## Calculated band gaps of crystals that contain silicon

For 8 crystals that contain silicon, the band gaps were obtained from PBEsol calculations carried out with CP2K 2026.2, and the results are collected in the following table. The underlying structures are those obtained from an earlier relaxation with PBE. The column for mean atomic mass follows from the formula of each crystal and does not depend on the calculations. The band gaps from PBEsol generally fall short of those found by measurement.

```
crystal             band gap (eV)  mean atomic mass (u)
SiO2 (P2_1)                 5.351                  20.0
Si2N2O (Cmc2_1)             4.709                  20.0
TiSiO4 (P-6m2)              3.813                  23.3
Si2GeC (Pm)                 0.000                  35.2
Si2GePbO8 (Pm)              0.770                  38.7
NiRu3Si8 (Pm-3m)            0.000                  48.9
Ta3Co2NiSi3 (P3m1)          0.000                  89.3
TaWSiC (R3m)                0.000                 101.2
```

A higher mean atomic mass is usually accompanied by a smaller band gap in this table. Not every crystal fits. Si2GePbO8 has a higher mean atomic mass than Si2GeC (38.7 u against 35.2 u), but a larger band gap (0.770 eV against 0.000 eV). Those 4 crystals in the table that contain oxygen average 3.661 eV in band gap, while the others average 0.000 eV.